On the work function and density of states near the Fermi level of films with (110) faces

We consider here 9 films with (110) faces, whose work function and density of states near the Fermi level were computed with r2SCAN in VASP and are listed in the table that follows. The geometries used here are those obtained from an earlier relaxation with PBEsol.

```
crystal        crystal structure                    film  work function (eV)  DOS within 0.2 eV of the Fermi level (states/eV per atom)
HfC(110)               rock salt                  13.0 Å                3.59                                                       0.26
ZnCdPt2(110)                   –  8 Å, Cd at the surface                4.56                                                       0.32
NiPdSiGe(110)               Pmm2                   7.0 Å                4.81                                                       0.34
AlIr(110)              CsCl type                   8.5 Å                5.16                                                       0.38
LiMg2Pt(110)             Heusler                   4.5 Å                3.57                                                       0.51
W(110)                       bcc                  13.4 Å                4.94                                                       0.55
TiAlRu2(110)             Heusler                   8.5 Å                4.61                                                       0.61
RuO2(110)                   Pa-3                   3.4 Å                5.36                                                       0.79
IrRu(110)                 P4/mmm                   7.6 Å                5.29                                                       1.08
```

The work function is largest for RuO2(110), with 5.36 eV, and smallest for LiMg2Pt(110), with 3.57 eV. A higher density of states near the Fermi level tends to accompany a larger work function in this table.

Compare TiAlRu2(110) with AlIr(110). With 0.61 states/eV per atom against 0.38 states/eV per atom, TiAlRu2(110) has a higher density of states near the Fermi level, yet its work function of 4.61 eV is smaller than the 5.16 eV of AlIr(110). Another case of this kind concerns LiMg2Pt(110) and ZnCdPt2(110). Although the density of states near the Fermi level of LiMg2Pt(110) is higher (0.51 states/eV per atom, as opposed to 0.32 states/eV per atom for ZnCdPt2(110)), its work function is smaller, namely 3.57 eV against 4.56 eV. Averaged over the 3 crystals that contain ruthenium, the work function is 5.09 eV, compared with 4.44 eV for the others.